Calculated values of surface energy and work function are given for 18 films with (010) faces. All calculations were carried out in GPAW at the r2SCAN level.

| crystal | crystal structure | film | surface energy (J/m²) | work function (eV) |
|---|---|---|---|---|
| ZrHfN2(010) | Pmmn | 9.0 Å | 1.699 | 2.0 |
| ZrTiNbN3(010) | Imm2 | 4.4 Å | 1.436 | 2.6 |
| Ti2NbCN2(010) | Imm2 | 4.3 Å | 1.610 | 2.8 |
| TiAl2(010) | Pmmn | 3.7 Å | 1.629 | 3.8 |
| Mg2Cu(010) | Fddd | 8.9 Å | 1.086 | 3.8 |
| ZrTiSi4(010) | P-1 | 10.0 Å | 1.698 | 3.9 |
| In2Pd(010) | I4/mmm | 5.5 Å | 0.744 | 4.3 |
| CoNiGe2(010) | Pmc2_1 | 17.6 Å | 2.051 | 4.4 |
| NiRuGe2(010) | Pmn2_1 | 11.2 Å | 2.426 | 4.5 |
| Cu5Pt(010) | Cmmm | 21.5 Å | 1.790 | 4.5 |
| CuAg2Sn(010) | P2_1/m | 9.1 Å | 0.745 | 4.5 |
| NiRuSiGe(010) | Pmn2_1 | 11.0 Å | 2.357 | 4.6 |
| Cu2PdSn(010) | P2_1/m | 8.8 Å | 1.019 | 4.7 |
| TaNbP2(010) | Imm2 | 6.7 Å | 2.771 | 4.8 |
| PdGe(010) | Pnma | 3.5 Å | 1.013 | 4.9 |
| Ag2PdO2(010) | Immm | 6.8 Å | 0.946 | 5.0 |
| NiSi(010) | Pmmn | 9.8 Å | 1.770 | 5.0 |
| PtSi(010) | Pnma | 3.6 Å | 1.212 | 5.1 |

The work functions range from 2.0 eV for ZrHfN2(010) to 5.1 eV for PtSi(010). Within this set, the work function cannot be inferred from the surface energy in any clear way.